For 10 crystals of space group P-31m, the mean nearest-neighbour distance, formation energy and density given here were computed at the r2SCAN+rVV10 level using the unnamed code. The mean atomic mass is not a calculated result but follows directly from the chemical formula.

<table>
<tr><th>crystal</th><th>mean nearest-neighbour distance (Å)</th><th>formation energy (eV/atom)</th><th>mean atomic mass (u)</th><th>density (g/cm³)</th></tr>
<tr><td>Ni2Ir7</td><td>2.62</td><td>0.057</td><td>163</td><td>20.13</td></tr>
<tr><td>Co7Ni2</td><td>2.45</td><td>-0.010</td><td>59</td><td>9.25</td></tr>
<tr><td>AlPbTe3</td><td>2.83</td><td>-0.187</td><td>123</td><td>6.50</td></tr>
<tr><td>AlSnTe3</td><td>2.77</td><td>-0.280</td><td>106</td><td>5.44</td></tr>
<tr><td>AlGeTe3</td><td>2.59</td><td>-0.295</td><td>96</td><td>5.37</td></tr>
<tr><td>AlSiTe3</td><td>2.53</td><td>-0.326</td><td>88</td><td>4.99</td></tr>
<tr><td>Mn2N</td><td>1.95</td><td>-0.436</td><td>41</td><td>6.94</td></tr>
<tr><td>HfTi2Se6</td><td>2.57</td><td>-1.375</td><td>83</td><td>5.96</td></tr>
<tr><td>SrBi2O6</td><td>2.16</td><td>-1.548</td><td>67</td><td>7.03</td></tr>
<tr><td>ZrGe2O6</td><td>1.91</td><td>-2.515</td><td>37</td><td>5.90</td></tr>
</table>

The mean nearest-neighbour distances range from 1.91 Å for ZrGe2O6 to 2.83 Å for AlPbTe3. The mean nearest-neighbour distances and mean atomic masses broadly follow each other: where the mean nearest-neighbour distance is larger, the mean atomic mass is mostly higher too.

The trend does not hold for Co7Ni2 and SrBi2O6. Although the mean nearest-neighbour distance of Co7Ni2 is larger (2.45 Å compared with 2.16 Å), its mean atomic mass of 59 u is lower than the 67 u of SrBi2O6. With mean nearest-neighbour distances of 2.62 Å and 2.59 Å, Ni2Ir7 and AlGeTe3 are nearly alike in this respect, but their mean atomic masses, 163 u and 96 u, are clearly apart. Going down the group, the mean nearest-neighbour distance grows with every step (AlSiTe3 2.53 Å, AlGeTe3 2.59 Å, AlSnTe3 2.77 Å, AlPbTe3 2.83 Å).